Mean nearest-neighbour distance, density and density of states near the Fermi level of crystals that contain tin

Calculations with PBEsol, run in Quantum ESPRESSO 7.5, supply the mean nearest-neighbour distance, density and density of states near the Fermi level of the 14 crystals that contain tin in the table.

```
crystal            mean nearest-neighbour distance (Å)  density (g/cm³)  DOS within 0.2 eV of the Fermi level (states/eV per atom)
Sc2AgSnN4 (P-6m2)                               2.1300            5.662                                                       0.29
GeSn4C3 (P3m1)                                  2.2412            6.542                                                       0.25
Hf3GeSnC3 (R3m)                                 2.1916            8.979                                                       0.25
SnPb (F222)                                     3.0933            9.296                                                       0.54
CuAg5Sn2 (Pm)                                   2.8468           10.044                                                       0.26
Si2Sn3Pb3 (P3m1)                                2.6926            6.568                                                       0.23
In2Ag2Au3Sn3 (Pm)                               2.8367           10.601                                                       0.38
Si3Sn2C3 (R3m)                                  2.0566            4.480                                                       0.24
Li4CdAu2Sn (R3m)                                2.7523            8.197                                                       0.24
Cu2AgSn (Heusler)                               2.7059            9.626                                                       0.22
Cu3Au3Sn2 (Pmm2)                                2.6944           12.755                                                       0.26
LiLaSnP2 (Pmmm)                                 2.6631            5.303                                                       0.29
Cu2SnPbTe4 (I-4)                                2.6576            6.252                                                       0.46
SiSnP2 (I-42d)                                  2.3920            4.197                                                       0.12
```

As a rule, the crystals with the higher density also show the larger mean nearest-neighbour distance. One exception involves Hf3GeSnC3 and LiLaSnP2. Although Hf3GeSnC3 has the higher density, with 8.979 g/cm³ against 5.303 g/cm³, its mean nearest-neighbour distance of 2.1916 Å is smaller than that of LiLaSnP2, 2.6631 Å.

The comparison of Cu3Au3Sn2 with SnPb gives a further counterexample. Here Cu3Au3Sn2 has the higher density (12.755 g/cm³ against 9.296 g/cm³), and its mean nearest-neighbour distance nonetheless is smaller (2.6944 Å against 3.0933 Å). For GeSn4C3 the density is 6.542 g/cm³ and for Si2Sn3Pb3 it is 6.568 g/cm³, almost the same, but the mean nearest-neighbour distance reaches 2.2412 Å and 2.6926 Å respectively. At the top of the range in mean nearest-neighbour distance stands SnPb with 3.0933 Å. At the bottom stands Si3Sn2C3 with 2.0566 Å.